The Young's modulus, elastic constant C12 and transverse speed of sound of crystals that contain oxygen

The table below lists the Young's modulus, elastic constant C12 and transverse speed of sound of 8 crystals that contain oxygen, which we calculate with MACE-MPA-0 in MACE.

```
crystal             structure  Young's modulus (GPa)  C12 (GPa)  transverse speed of sound (km/s)
BaSc2B2O7                 R32                     52      53.34                             2.623
Cd4SiSnO8               F-43m                     96     102.46                             2.327
MgPbO3       cubic perovskite                    131      58.90                             2.782
ZnCuSn2O6                  R3                    132     153.33                             2.702
Y3Sc2In3O12                R3                    164     131.86                             3.369
Ba3HfPb2O9             P4/mmm                    165      66.11                             2.855
AlInO3                    R3c                    232     148.26                             3.909
HfGeO4                 I4_1md                    238      20.34                             3.452
```

In most cases, a crystal with a higher Young's modulus also has a higher transverse speed of sound. Compared with BaSc2B2O7, Cd4SiSnO8 has a higher Young's modulus, 96 GPa against 52 GPa, but a transverse speed of sound that is lower, 2.327 km/s against 2.623 km/s. The transverse speed of sound is highest for AlInO3, at 3.909 km/s, and lowest for Cd4SiSnO8, at 2.327 km/s.